## Computed densities of states near the Fermi level of crystals of space group P3m1 that contain nitrogen

This table holds calculated densities of states near the Fermi level for 7 crystals of space group P3m1 that contain nitrogen. The calculations used vdW-DF-C09 and were run in SIESTA. Before these calculations, I relaxed the crystal structures with PBEsol. The mean atomic mass is fixed by the formula of each crystal, so it is not an output of the calculations.

```
crystal    DOS within 0.2 eV of the Fermi level (states/eV per atom)  mean atomic mass (u)
NbCr2MoN4                                                      0.477                    44
Ga2PN                                                          0.084                    46
ZrHfTiN3                                                       0.331                    60
ZrHf2MoN4                                                      0.390                    75
GaInSbN                                                        0.207                    80
TiNbCrN3                                                       0.404                    39
NbAlCN                                                         0.634                    36
```

- Where the mean atomic mass is higher, the density of states near the Fermi level is mostly lower.
- An exception to this is ZrHf2MoN4. Its mean atomic mass (75 u) is higher than that of Ga2PN (46 u), yet its density of states near the Fermi level (0.390 states/eV per atom) is higher than the 0.084 states/eV per atom of Ga2PN.
- The density of states near the Fermi level is highest for NbAlCN (0.634 states/eV per atom) and lowest for Ga2PN (0.084 states/eV per atom).
- I split the table into the 3 crystals that contain niobium and the others. The mean density of states near the Fermi level is 0.505 states/eV per atom in the first group and 0.253 states/eV per atom in the second.

Not all of these crystals are known to be makeable, and some exist only on paper. Calculations like these do not settle that.